Results for point defects in crystals that contain zinc: maximum shift of a host atom and outward shift of the neighbours

This section reports calculated maximum shift of a host atom and outward shift of the neighbours for 17 point defects in crystals that contain zinc. All values were obtained with Stillinger-Weber as implemented in LAMMPS 22 Jul 2025.

```
crystal,crystal structure,defect,max. shift of a host atom (Å),mean outward shift of neighbours (Å)
ZnCd6S7,Cm,"S vacancy (site 6 of 7), cell of 27 atoms",0.021,0.0
Zn2Cd2SeS3,P3m1,"S vacancy (next to 4 Cd), cell of 31 atoms",0.047,0.0
Zn5Se2S3,R3m,"S vacancy (site 2 of 3), cell of 29 atoms",0.049,0.0
ZnCd2SeS2,P3m1,"Cd vacancy (site 1 of 4), cell of 35 atoms",0.059,0.0
Zn3SeS2,R3m,"Se vacancy, cell of 23 atoms",0.073,-0.1
ZnCdSeS,Pmc2_1,"Se-on-S antisite, cell of 32 atoms",0.079,0.1
CdZnS2,R3m,"Zn-on-S antisite (next to 3 Cd and 1 Zn), cell of 28 atoms",0.122,0.1
ZnCd4Te4Se,I-4m2,"Te-on-Cd antisite (next to 2 Se and 2 Te), cell of 30 atoms",0.199,0.2
Zn5CdTe3S3,P3m1,"Te-on-S antisite (site 3 of 3), cell of 36 atoms",0.230,0.2
Zn6SeS5,Cm,"Zn vacancy (site 4 of 6), cell of 23 atoms",0.279,-0.1
ZnS,P6_3mc,"Zn vacancy (site 1 of 2), +1.6% biaxial strain in the (0001) plane, cell of 31 atoms",0.335,-0.3
Zn2SeS,Cm,"Zn vacancy (site 1 of 6), cell of 35 atoms",0.343,-0.2
Zn3CdSe2S2,P3m1,"Zn vacancy (next to 4 Se), cell of 31 atoms",0.374,-0.4
ZnCdHgS3,P3m1,"Hg vacancy (site 2 of 2), cell of 35 atoms",0.518,-0.5
ZnCdHgSe3,Imm2,"Cd vacancy, cell of 29 atoms",0.560,-0.5
Zn3Cd3SeS5,P3m1,"Zn vacancy (site 3 of 3), cell of 35 atoms",0.661,-0.2
ZnCdHgTe3,P3m1,"Cd vacancy, cell of 23 atoms",0.706,-0.5
```

The largest maximum shift of a host atom in the table belongs to the Cd vacancy in ZnCdHgTe3 (0.706 Å), the smallest to the S vacancy in ZnCd6S7 (0.021 Å). There is a general tendency for the outward shift of the neighbours to be smaller in crystals with a larger maximum shift of a host atom. One departure from the trend concerns the Te-on-Cd antisite in ZnCd4Te4Se and the S vacancy in ZnCd6S7. With a maximum shift of a host atom of 0.199 Å, the Te-on-Cd antisite in ZnCd4Te4Se lies above the S vacancy in ZnCd6S7 at 0.021 Å, but its outward shift of the neighbours, 0.2 Å, is larger than that of the S vacancy in ZnCd6S7, 0.0 Å. For the 3 crystals that contain mercury, the maximum shift of a host atom averages 0.595 Å. The corresponding figure for the other crystals is 0.205 Å.